Consider the following 9 crystals of space group Pm that contain tellurium. Their band gaps were calculated using GPAW at the LDA level, and the results are given in the table. It should be borne in mind that the atomic positions and cell shapes come from a prior relaxation with r2SCAN. The mean atomic mass listed here is fixed by the formula and is not part of the computed data.

| crystal | band gap (eV) | mean atomic mass (u) |
|---|---|---|
| Ge2BiSb3Te8 | 0.000 | 124.31 |
| ZnCd3Te4 | 0.471 | 114.13 |
| GeSnBiSb3Te8 | 0.000 | 127.60 |
| ZnCd4HgTe6 | 0.196 | 123.43 |
| Mg2BeCd2HgTe6 | 0.940 | 104.05 |
| In3Ge2BiTe8 | 0.000 | 122.82 |
| Cd3Hg3Te4S2 | 0.000 | 126.13 |
| Zn3PbTe2Se2 | 0.438 | 102.06 |
| Zn4TeSeS2 | 0.504 | 66.53 |

Mg2BeCd2HgTe6 and Zn3PbTe2Se2 have almost the same mean atomic mass, 104.05 u and 102.06 u, but clearly different band gaps: 0.940 eV and 0.438 eV. The mean atomic mass and the band gap broadly move in opposite directions: the crystals with a higher mean atomic mass are, for the most part, those with a smaller band gap.

Compare ZnCd3Te4 with Zn3PbTe2Se2. The mean atomic mass of ZnCd3Te4 is higher (114.13 u against 102.06 u), while its band gap is larger (0.471 eV against 0.438 eV). Of the crystals listed, 3 contain germanium. Their mean band gap is 0.000 eV, against 0.425 eV for the others.

Calculations of this kind do not show whether all of these crystals can be made, and some of them exist only on paper.